# Worked example: density of states near the Fermi level and maximum atomic spin moment of crystals that contain cobalt

Consider the 11 crystals that contain cobalt in the table below, whose density of states near the Fermi level and maximum atomic spin moment have been obtained from TPSS calculations run in VASP 6.6.1.

| crystal | structure | DOS within 0.2 eV of the Fermi level (states/eV per atom) | max. spin moment of an atom (μB) |
|---|---|---|---|
| TaCoNiIr | Pmmm | 0.483 | 0.67 |
| NbCoNiIr | Pmmm | 0.506 | 0.71 |
| Co3Ir3W2 | Amm2 | 0.561 | 0.79 |
| TiCo | CsCl type | 0.762 | 1.00 |
| TiCoNiIr | Pmmm | 0.752 | 1.03 |
| FeCo3 | Cu3Au type | 0.866 | 2.59 |
| MnGaCo2 | Heusler | 0.535 | 2.65 |
| FeCo | CsCl type | 0.660 | 2.77 |
| MnCo | CsCl type | 0.826 | 2.80 |
| MnCoPdPt | P4mm | 1.154 | 3.18 |
| MnCoNiPt | Pmmm | 1.218 | 3.18 |

The density of states near the Fermi level ranges from 0.483 states/eV per atom for TaCoNiIr up to 1.218 states/eV per atom for MnCoNiPt. The maximum atomic spin moment and the density of states near the Fermi level tend to rise together: where the maximum atomic spin moment is larger, the density of states near the Fermi level is usually higher too.

A case that runs against it is MnGaCo2, whose maximum atomic spin moment of 2.65 μB exceeds the 1.00 μB of TiCo, while its density of states near the Fermi level of 0.535 states/eV per atom is lower than the value for TiCo, 0.762 states/eV per atom. For the 4 crystals that contain iridium, the density of states near the Fermi level averages 0.576 states/eV per atom, whereas the remaining crystals have a mean of 0.860 states/eV per atom.